# Minimum direct gap and ionisation energy of films that contain germanium

I ran LDA calculations in CP2K 2026.2 for 9 films that contain germanium, and the table collects their minimum direct gap and ionisation energy.

```
crystal,crystal structure,film,minimum direct gap (eV),ionisation energy (eV)
GeSn(001),Pmma,"6.2 Å, H-capped",0.95,5.0
Si2Ge3Sn(010),Imm2,"12.0 Å, H-capped",0.63,4.0
GeO2(101),–,"7 Å, O at the surface",2.55,7.5
GeSn2C(11-20),R3m,3.9 Å,0.68,4.7
GeSnTeS(11-20),R3m,8.3 Å,0.80,4.9
Ge3S2O4(101),–,"7 Å, S at the surface",1.12,6.3
Ge2SnTe2Se(11-20),P3m1,6.3 Å,0.76,4.9
Si3Ge(100),Pmn2_1,"3.9 Å, H-capped",2.12,5.0
Ge3TeSeS(010),Cm,5.9 Å,0.88,4.9
```

Crystals with a higher ionisation energy mostly have a larger minimum direct gap as well, though not in every case. One case against the trend: for Ge3S2O4(101) the ionisation energy is 6.3 eV and the minimum direct gap is 1.12 eV, for Si3Ge(100) the ionisation energy is 5.0 eV and the minimum direct gap is 2.12 eV. The higher ionisation energy here comes with the smaller minimum direct gap. Of all entries, GeO2(101) has the largest minimum direct gap, at 2.55 eV, and Si2Ge3Sn(010) has the smallest, at 0.63 eV. Of the entries, 5 contain tin. Their mean minimum direct gap is 0.76 eV, while the other crystals come to 1.67 eV.